## Calculated values for point defects in crystals that contain selenium, distance to the site's neighbours, change in volume per atom and maximum gap near the Fermi level

Using PBE+D3(BJ) in VASP, we computed the distance to the site's neighbours, change in volume per atom and maximum gap near the Fermi level of 10 point defects in crystals that contain selenium. The table summarizes what came out.

<table>
<tr><th>crystal</th><th>crystal structure</th><th>defect</th><th>mean distance to neighbours (Å)</th><th>change in volume (%)</th><th>max. gap near the Fermi level (eV)</th></tr>
<tr><td>SiSe2</td><td>Ibam</td><td>Br-doped, cell of 36 atoms</td><td>2.49</td><td>−0.5</td><td>1.235</td></tr>
<tr><td>W2SeS3</td><td>Pmn2_1</td><td>As-doped, cell of 24 atoms</td><td>2.54</td><td>−0.9</td><td>0.689</td></tr>
<tr><td>WSeS</td><td>Cm</td><td>25% As</td><td>2.56</td><td>−1.0</td><td>0.662</td></tr>
<tr><td>WSe2</td><td>P6_3/mmc</td><td>12.5% Ta, +0.8% biaxial strain in the (0001) plane</td><td>2.56</td><td>−0.8</td><td>0.735</td></tr>
<tr><td>GaInSeS</td><td>P-6m2</td><td>Mg-doped, cell of 32 atoms</td><td>2.58</td><td>−1.5</td><td>0.388</td></tr>
<tr><td>Se</td><td>P3_221</td><td>1.85% Te</td><td>2.63</td><td>0.9</td><td>0.412</td></tr>
<tr><td>Al4TeSe2S</td><td>P3m1</td><td>6.25% Sn, +0.75% biaxial strain in the (0001) plane</td><td>2.68</td><td>0.0</td><td>0.444</td></tr>
<tr><td>Sb4Se3S3</td><td>P2_1/m</td><td>12.5% Cd</td><td>2.78</td><td>−2.2</td><td>0.724</td></tr>
<tr><td>Sb2TeSe2</td><td>R-3m</td><td>25% Mg</td><td>2.86</td><td>−4.5</td><td>0.208</td></tr>
<tr><td>BiSb3Te2Se4</td><td>Pm</td><td>Pb-doped, cell of 30 atoms</td><td>2.94</td><td>−0.2</td><td>0.324</td></tr>
</table>

- The largest maximum gap near the Fermi level in the table belongs to Br-doped SiSe2, and the smallest maximum gap near the Fermi level belongs to Sb2TeSe2 with 25% Mg.
- In most rows, a larger distance to the site's neighbours is paired with a smaller maximum gap near the Fermi level. Treat this as a tendency, not a rule.
- Sb4Se3S3 with 12.5% Cd and Mg-doped GaInSeS go against this tendency. The distance to the site's neighbours of Sb4Se3S3 with 12.5% Cd (2.78 Å) is larger than that of Mg-doped GaInSeS (2.58 Å), yet its maximum gap near the Fermi level (0.724 eV) is larger than the maximum gap near the Fermi level of Mg-doped GaInSeS (0.388 eV).
- The 3 crystals that contain tellurium have a mean maximum gap near the Fermi level of 0.325 eV. The others average 0.692 eV.